Films with (11-20) faces: density of states near the Fermi level, surface energy and work function

This table holds calculated density of states near the Fermi level, surface energy and work function for 10 films with (11-20) faces. The method was PBEsol, and the program was SIESTA.

\begin{tabular}{lrrrrr}
\hline
crystal & crystal structure & film & DOS within 0.2 eV of the Fermi level (states/eV per atom) & surface energy (J/m²) & work function (eV) \\
\hline
V2C(11-20) & CdI2 type & 7.1 Å & 0.94 & 3.9 & 3.27 \\
W2SiC(11-20) & P-6m2 & 10.4 Å & 0.46 & 3.0 & 4.27 \\
TiTaAl2Ru4(11-20) & R-3m & 6.4 Å & 0.64 & 2.9 & 4.46 \\
Co3Si2(11-20) & P-6m2 & 7.5 Å & 0.98 & 2.3 & 4.87 \\
CoPdO2(11-20) & R-3m & 4.2 Å & 0.83 & 1.8 & 4.41 \\
FePdSi4(11-20) & R-3m & 7.5 Å & 0.54 & 1.7 & 4.71 \\
VGaC2(11-20) & P3m1 & 6.7 Å & 0.47 & 1.4 & 4.04 \\
HfWN2(11-20) & P-6m2 & 7.3 Å & 0.28 & 1.2 & 2.90 \\
CaSi2(11-20) & R-3m & 5.8 Å & 0.43 & 0.9 & 3.37 \\
Li3ZnSn(11-20) & R3m & 9.1 Å & 0.25 & 0.9 & 3.34 \\
\hline
\end{tabular}

Co3Si2(11-20) has the highest density of states near the Fermi level in the table, 0.98 states/eV per atom. The lowest belongs to Li3ZnSn(11-20), with 0.25 states/eV per atom. Broadly, surface energy rises with density of states near the Fermi level. An exception is CoPdO2(11-20). Its density of states near the Fermi level, 0.83 states/eV per atom, is higher than that of W2SiC(11-20), 0.46 states/eV per atom, but its surface energy, 1.8 J/m², is lower than the 3.0 J/m² of W2SiC(11-20).